## Crystals that contain sulfur: calculated densities of states near the Fermi level

The following table gives calculated values of densities of states near the Fermi level for 10 crystals that contain sulfur. The calculations were carried out in FLEUR at the LDA (VWN) level. All calculations start from crystal structures that had been relaxed beforehand with r2SCAN+rVV10. The mean atomic mass listed for each crystal follows from its formula alone and does not come from the calculations.

\begin{tabular}{lrrr}
\hline
crystal & structure & mean atomic mass (u) & DOS within 0.2 eV of the Fermi level (states/eV per atom) \\
\hline
Al2Ge2S5 & P-3m1 & 39.95 & 0.06 \\
Ga2Ge2S5 & P-3m1 & 49.45 & 0.12 \\
SnS & NiAs type & 75.38 & 0.18 \\
Hf2TeSe2S & P3m1 & 112.43 & 0.21 \\
Pt2TeSe2S & P3m1 & 117.96 & 0.30 \\
WS2 & CdI2 type & 82.65 & 0.40 \\
MoS2 & P6\_3mc & 53.36 & 0.41 \\
TaWTeS3 & P3m1 & 98.09 & 0.45 \\
CoPS3 & C2/m & 37.22 & 0.54 \\
TaReTeS3 & P3m1 & 98.49 & 0.74 \\
\hline
\end{tabular}

At the upper end of the density of states near the Fermi level values stands TaReTeS3 with 0.74 states/eV per atom, and at the lower end stands Al2Ge2S5 with 0.06 states/eV per atom. The values of mean atomic mass give no useful indication of the density of states near the Fermi level within this set of crystals. Although the mean atomic mass is almost identical for TaWTeS3 (98.09 u) and TaReTeS3 (98.49 u), their density of states near the Fermi level differs markedly, at 0.45 states/eV per atom against 0.74 states/eV per atom.

Whether every one of these crystals can be made is not something these calculations reveal, and some of them exist only on paper.